## A table of ionisation energy, band gap and electron affinity for films with (11-20) faces

For 8 films with (11-20) faces, we calculated the ionisation energy, band gap and electron affinity using vdW-DF-C09 as implemented in SIESTA, and the results are collected here. Structural relaxation was done separately, with PBE.

| crystal | crystal structure | film | ionisation energy (eV) | band gap (eV) | electron affinity (eV) |
|---|---|---|---|---|---|
| AlWN2(11-20) | P3m1 | 6.0 Å | 3.914 | 0.3 | 3.58 |
| AlInSbAs(11-20) | P3m1 | 10.9 Å | 4.946 | 0.8 | 4.12 |
| TiSiC2(11-20) | P3m1 | 8.0 Å | 3.957 | 0.7 | 3.29 |
| GeSnTeSe(11-20) | R3m | 6.4 Å | 4.811 | 0.6 | 4.17 |
| ScGaN2(11-20) | P3m1 | 10.2 Å | 4.273 | 1.9 | 2.39 |
| Li4CuAgSb2(11-20) | R3m | 4.6 Å | 3.169 | 0.5 | 2.65 |
| MgZnCdO3(11-20) | P3m1 | 5.0 Å | 5.338 | 1.5 | 3.86 |
| Al2AsP(11-20) | P3m1 | 5.9 Å | 5.472 | 1.1 | 4.39 |

Crystals with a larger band gap tend to have a higher ionisation energy as well. The trend does not hold for ScGaN2(11-20) and AlInSbAs(11-20). Although ScGaN2(11-20) has the larger band gap (1.9 eV versus 0.8 eV), its ionisation energy of 4.273 eV is lower than the 4.946 eV of AlInSbAs(11-20). The band gap ranges from 0.3 eV for AlWN2(11-20) to 1.9 eV for ScGaN2(11-20).